In the table, 11 crystals that contain oxygen are listed together with their minimum direct gap, formation energy and mean nearest-neighbour distance, obtained from PBE calculations performed in VASP 6.6.1.

| crystal | structure | minimum direct gap (eV) | formation energy (eV/atom) | mean nearest-neighbour distance (Å) |
|---|---|---|---|---|
| RbPH2O4 | P2_1/m | 5.14 | -1.85 | 1.46 |
| TiSiO4 | F-43m | 4.21 | -2.92 | 1.66 |
| KAlSiO4 | P6_3 | 4.58 | -2.80 | 1.85 |
| Al2GaIn3Cu6O12 | P-31m | 0.64 | -1.40 | 1.92 |
| WPbO4 | I4_1/a | 3.42 | -1.94 | 1.95 |
| MgCdO2 | P3m1 | 0.81 | -1.79 | 2.05 |
| Sc3InO6 | Cm | 3.52 | -2.94 | 2.06 |
| HfTi2Pb3O9 | Cmmm | 2.16 | -2.38 | 2.11 |
| Ba2SrTi3O9 | P4/mmm | 1.97 | -3.11 | 2.16 |
| K2MgZrO4 | F-43m | 1.97 | -2.33 | 2.37 |
| K2SeO | P-6m2 | 0.46 | -0.88 | 2.55 |

In general, the minimum direct gap is smaller where the mean nearest-neighbour distance is larger. This does not hold for HfTi2Pb3O9 compared with Al2GaIn3Cu6O12. With a larger mean nearest-neighbour distance, 2.11 Å versus 1.92 Å, HfTi2Pb3O9 nonetheless has a larger minimum direct gap, 2.16 eV versus 0.64 eV.